We have now completed PBE calculations in CP2K for 10 crystals of space group P-6m2, and the table below gives the resulting mean nearest-neighbour distance, bulk modulus and shear modulus for each of them.

| crystal | mean nearest-neighbour distance (Å) | bulk modulus (GPa) | shear modulus (GPa) |
|---|---|---|---|
| WP2 | 2.28 | 148 | 82 |
| Y4As2Se3 | 2.84 | 56 | 21 |
| WN2 | 1.65 | 352 | 233 |
| SiGe3 | 2.44 | 67 | 51 |
| CaZnO2 | 2.19 | 100 | 34 |
| LuGaIn2O6 | 2.10 | 148 | 54 |
| LaScIn2O6 | 2.20 | 120 | 27 |
| Tl3I2Br | 3.49 | 14 | 5 |
| Ti2BrN | 2.33 | 124 | 77 |
| SrScGeH | 2.49 | 49 | 27 |

Among these crystals, WN2 has the highest bulk modulus, at 352 GPa, while Tl3I2Br has the lowest, at 14 GPa. In most cases, the crystals whose bulk modulus is higher are also those whose shear modulus is higher. The comparison between LaScIn2O6 and SiGe3 runs the other way. Although the bulk modulus of LaScIn2O6 is higher, at 120 GPa against 67 GPa, its shear modulus is lower, at 27 GPa against 51 GPa.